Results for crystals that contain hafnium: density of states near the Fermi level, volume per atom and density

The following values are calculated, not measured: density of states near the Fermi level, volume per atom and density for 17 crystals that contain hafnium, obtained with PBE in CP2K. Volumes obtained with PBE tend to be slightly larger than measured ones, so the densities come out slightly low.

| crystal | DOS within 0.2 eV of the Fermi level (states/eV per atom) | volume per atom (Å³) | density (g/cm³) |
|---|---|---|---|
| Hf2InC (P6_3/mmc) | 0.240 | 17.671 | 11.37 |
| HfNbGe4 (F222) | 0.322 | 17.422 | 8.93 |
| Hf3NiSi4 (Pm) | 0.498 | 16.368 | 8.96 |
| HfTiSi2 (P2_1/m) | 0.279 | 16.083 | 7.29 |
| HfSeSN2 (I-4m2) | 0.650 | 15.979 | 6.60 |
| HfTiSi3Ge (C2) | 0.346 | 15.788 | 6.72 |
| HfV3 (Cmmm) | 1.623 | 15.710 | 8.76 |
| Hf2TaNiSi4 (Pm) | 0.451 | 15.568 | 9.45 |
| HfCoIr2Si4 (Pm) | 0.370 | 14.646 | 10.40 |
| Zr2HfN3 (Immm) | 0.319 | 12.024 | 9.28 |
| SrHfTi2O6 (P4/mmm) | 0.472 | 11.793 | 6.45 |
| Hf2TiNb2N5 (I4mm) | 0.364 | 10.995 | 9.98 |
| ZrHfTi2N4 (I-4m2) | 0.396 | 10.812 | 8.09 |
| HfTiNbN3 (P3m1) | 0.399 | 10.738 | 9.31 |
| ZrHfSiN3 (P3m1) | 0.324 | 10.664 | 8.82 |
| Hf2Ti3N5 (C2/m) | 0.389 | 10.525 | 9.00 |
| HfTi2N3 (Immm) | 0.422 | 10.366 | 8.44 |

The volume per atom and the density of states near the Fermi level vary largely independently of each other in these data. HfV3 and Hf2TaNiSi4 are practically equal in volume per atom (15.710 Å³, 15.568 Å³) yet differ clearly in density of states near the Fermi level (1.623 states/eV per atom, 0.451 states/eV per atom). At the upper end of the volume per atom values is Hf2InC with 17.671 Å³. At the lower end is HfTi2N3 with 10.366 Å³.